### Calculated values: gap between filled and empty levels and outward shift of the neighbours of sulfur vacancies

For 9 sulfur vacancies, the gap between filled and empty levels and outward shift of the neighbours given below were calculated with r2SCAN using the unnamed plane-wave code.

| crystal | crystal structure | defect | gap between filled and empty levels (eV) | mean outward shift of neighbours (Å) |
|---|---|---|---|---|
| Mg2Zn2SiGeS8 | C2/m | S vacancy (next to 1 Mg, 1 Si and 2 Zn), cell of 27 atoms | 0.000 | 0.662 |
| TiS3 | – | S vacancy (4-fold site), sheet, cell of 31 atoms | 0.000 | 0.136 |
| Mg2SnS3 | Immm | S vacancy (site 1 of 2), cell of 29 atoms | 0.664 | 0.034 |
| Bi2SO2 | I4/mmm | S vacancy, cell of 24 atoms | 0.000 | 0.017 |
| LuHS | P4/nmm | S vacancy, cell of 23 atoms | 0.000 | -0.005 |
| La4MgS6O | P6_3mc | S vacancy (5-fold site), cell of 23 atoms | 1.031 | -0.041 |
| NbIr2BiS8 | – | S vacancy (site 5 of 8), sheet, cell of 35 atoms | 0.049 | -0.094 |
| ZnS | R3m | S vacancy (site 5 of 5), cell of 29 atoms | 2.452 | -0.251 |
| Zn2Cd2SeS3 | P3m1 | S vacancy (next to 4 Cd), cell of 31 atoms | 1.575 | -0.369 |

The mean gap between filled and empty levels is 1.342 eV for the 3 crystals that contain zinc and 0.291 eV for all other crystals in the table. Where the gap between filled and empty levels is larger, the outward shift of the neighbours is usually smaller. Take the S vacancy in Mg2SnS3 and the S vacancy in LuHS. The gap between filled and empty levels of the S vacancy in Mg2SnS3 is larger, 0.664 eV against 0.000 eV, but its outward shift of the neighbours, 0.034 Å, is larger than that of the S vacancy in LuHS, -0.005 Å.